The densities below were calculated for 14 crystals that contain carbon with r2SCAN, using VASP. Mean atomic mass comes from the formula, not from the calculations.

| crystal | structure | mean atomic mass (u) | density (g/cm³) |
|---|---|---|---|
| TaWCN | P3m1 | 97.7 | 15.18 |
| Ta2Nb2CN3 | Cm | 75.2 | 11.46 |
| HfNb2CN2 | P-3m1 | 67.4 | 9.80 |
| GePb4C | P3m1 | 152.2 | 9.19 |
| TiTaNbCN2 | P1 | 60.3 | 8.81 |
| TaNb4C5 | Amm2 | 61.3 | 8.78 |
| Nb2GeC | P6_3/mmc | 67.6 | 7.83 |
| Zr2Mo2C3N | R-3m | 53.0 | 7.62 |
| Si3GeSn3Pb2C3 | Cm | 80.3 | 6.20 |
| ZrTiCN | P4/mmm | 41.3 | 6.02 |
| Ti5Al2C3 | R-3m | 32.9 | 4.15 |
| Mg4CBr4 | I4/mmm | 47.6 | 3.98 |
| KSeCN | Pbcm | 36.0 | 2.65 |
| Ca7MgC16 | Fmmm | 20.7 | 2.06 |

Crystals with a higher density mostly have a higher mean atomic mass as well. Compare TiTaNbCN2 with Si3GeSn3Pb2C3. With 8.81 g/cm³, TiTaNbCN2 has the higher density (against 6.20 g/cm³), yet its mean atomic mass of 60.3 u is lower than the 80.3 u of Si3GeSn3Pb2C3. Density is mean atomic mass over volume per atom. For Si3GeSn3Pb2C3 the heavier atoms are outweighed by a larger volume per atom (21.487 Å³ against 11.367 Å³ for TiTaNbCN2), so Si3GeSn3Pb2C3 is the less dense of the two. Density ranges from 2.06 g/cm³ for Ca7MgC16 to 15.18 g/cm³ for TaWCN. Mean density: 11.06 g/cm³ for the 4 crystals that contain tantalum, 5.95 g/cm³ for the rest.